Calculated shear modulus and mean nearest-neighbour distance for crystals that contain thallium

Listed are 7 crystals that contain thallium with their shear modulus and mean nearest-neighbour distance, as calculated in VASP 6.6.1 with r2SCAN+rVV10.

| crystal | structure | shear modulus (GPa) | mean nearest-neighbour distance (Å) |
|---|---|---|---|
| GaTlSe2 | I4/mcm | 16 | 2.63 |
| TlI | CsCl type | 10 | 3.63 |
| AlTlSe2 | I4/mcm | 18 | 2.60 |
| TlI | Cmcm | 8 | 3.33 |
| Tl2Te5 | I4/m | 14 | 2.93 |
| TlI | rock salt | 7 | 3.48 |
| AlGaTl2Se4 | I-42m | 17 | 2.61 |

A tendency showed between mean nearest-neighbour distance and shear modulus: as one rose, the other mostly fell. The comparison of TlI (CsCl type) with TlI (Cmcm) ran the other way. With 3.63 Å against 3.33 Å, TlI (CsCl type) had the larger mean nearest-neighbour distance, yet its shear modulus of 10 GPa was higher than the 8 GPa of TlI (Cmcm).